Calculated volume per atom and density for crystals that contain cadmium

Below are volume per atom and density of 8 crystals that contain cadmium. None of the values is measured. They were computed in the unnamed code with PBE. Mean atomic mass comes from the chemical formula, not from the calculations.

\begin{tabular}{lrrr}
\hline
crystal & volume per atom (Å³) & mean atomic mass (u) & density (g/cm³) \\
\hline
CdH (P6/mmm) & 15.63 & 56.71 & 6.03 \\
Cd2HgO3 (R-3m) & 15.77 & 78.90 & 8.31 \\
NaCdF4 (P4/mmm) & 19.31 & 35.23 & 3.03 \\
ZnCd2S3 (P4/mmm) & 22.46 & 64.40 & 4.76 \\
In3Cd3O2 (P4mm) & 26.62 & 89.21 & 5.57 \\
Cd4Se3S (P-43m) & 28.76 & 89.83 & 5.19 \\
MgCd2Se3 (P6\_3mc) & 28.81 & 81.01 & 4.67 \\
Cd3I (Cu3Au type) & 30.06 & 116.03 & 6.41 \\
\hline
\end{tabular}

The volume per atom and the mean atomic mass tend to rise together. Crystals with a larger volume per atom mostly have a higher mean atomic mass. Not every pair fits. For NaCdF4, the volume per atom is 19.31 Å³, larger than the 15.63 Å³ of CdH. Its mean atomic mass of 35.23 u is lower than the 56.71 u of CdH. At the top of the volume per atom range is Cd3I, with 30.06 Å³. At the bottom is CdH, with 15.63 Å³. Volumes from PBE tend to be slightly too large. The densities are then slightly too low.